For 8 crystals of space group R3, the volume per atom, transverse speed of sound and shear modulus were computed with MACE-MPA-0+D3(BJ) in MACE 0.3.16, and the results appear in the table.

```
crystal         volume per atom (Å³)  transverse speed of sound (km/s)  shear modulus (GPa)
TiZn2GeO6                       10.3                               3.0                51.58
MgZn3Si2Sn2O12                  10.3                               2.9                46.58
ScGaIn2O6                       11.9                               3.4                69.85
LaGaIn2O6                       12.8                               2.8                54.26
Lu2InSbO6                       13.6                               2.1                35.43
Lu3YO6                          13.6                               3.0                76.06
ScBi3O6                         15.2                               1.7                25.14
ZrCdAu6S6                       23.2                               1.3                13.13
```

Crystals with a larger volume per atom mostly had a lower transverse speed of sound. Not every pair followed this tendency. ScGaIn2O6 had the larger volume per atom (11.9 Å³ against 10.3 Å³ for TiZn2GeO6), yet its transverse speed of sound was higher: 3.4 km/s against 3.0 km/s.